Table of density and volume per atom for crystals of space group P-3m1 that contain antimony

This table gives calculated density and volume per atom for 14 crystals of space group P-3m1 that contain antimony. The method is PET-MAD-S 1.6, and the calculations were done in UPET 0.3.1. The mean atomic mass is given for reference. It is derived from the formula, not computed.

```
crystal      mean atomic mass (u)  density (g/cm³)  volume per atom (Å³)
Sb2O3                          58            6.882                14.068
CaMg2Sb2                       66            3.881                28.428
SrMg2Sb2                       76            4.164                30.290
Mg2Sb3                         83            4.884                28.146
CaZn2Sb2                       83            5.407                25.451
SrCaCu2Sb2                     83            5.590                24.673
NiCuSb2                        91            8.338                18.210
BaCa2Sb2                       92            3.921                39.045
Sb3Se2S                        93            6.141                25.024
LiSbTe2                        96            5.620                28.359
Ni2Pd7Sn2Sb                   102           10.910                15.493
SrSn2Sb2                      114            5.608                33.670
CuAuSb2                       126            9.765                21.427
PtSb2                         146           10.020                24.230
```

Among these crystals, BaCa2Sb2 has the largest volume per atom (39.045 Å³) and Sb2O3 the smallest volume per atom (14.068 Å³). The density mostly runs against the volume per atom. A larger volume per atom usually comes with a lower density. Compare SrSn2Sb2 with Mg2Sb3. With 33.670 Å³ against 28.146 Å³, SrSn2Sb2 has the larger volume per atom. Its density, however, is higher, at 5.608 g/cm³ against 4.884 g/cm³. Per atom, SrSn2Sb2 occupies more space than Mg2Sb3. It is still the denser of the two, since its atoms weigh 114 u on average, while those of Mg2Sb3 weigh 83 u. Compare SrCaCu2Sb2 and PtSb2. Their volumes per atom nearly match at 24.673 Å³ and 24.230 Å³, while their densities are 5.590 g/cm³ and 10.020 g/cm³.